# Maximum gap near the Fermi level and substitution energy computed for point defects in crystals that contain oxygen

The table lists maximum gap near the Fermi level and substitution energy for 10 point defects in crystals that contain oxygen, calculated with HSE06 in VASP.

```
crystal    crystal structure                             defect  max. gap near the Fermi level (eV)  substitution energy (eV)
Cu2O                   Pn-3m         Rh-doped, cell of 24 atoms                                 1.3                     1.156
In2Si2O7                C2/m         Bi-doped, cell of 33 atoms                                 4.5                     1.369
Ba2LaTaO6                R-3         Se-doped, cell of 30 atoms                                 3.7                     3.354
CaMoO4                I4_1/a          S-doped, cell of 24 atoms                                 3.5                     3.615
AlAgO2              P6_3/mmc         Co-doped, cell of 32 atoms                                 2.8                     4.292
YGaO3                 P6_3cm         Se-doped, cell of 30 atoms                                 3.6                     4.330
NbBr2O                     –  Sb-doped, sheet, cell of 32 atoms                                 1.2                     4.584
MgO                rock salt         Na-doped, cell of 32 atoms                                 6.4                     5.761
MgWO4                   P2/c          P-doped, cell of 24 atoms                                 1.9                     6.675
Ta2O5                   C2/c         Ir-doped, cell of 28 atoms                                 1.7                     9.148
```

The highest substitution energy in the table belongs to Ir-doped Ta2O5 (9.148 eV), the lowest to Rh-doped Cu2O (1.156 eV). The values of substitution energy and maximum gap near the Fermi level in the table are not related in a clear way.

Conditions: neutral defects. Reference for exchanged atoms: the pure elements.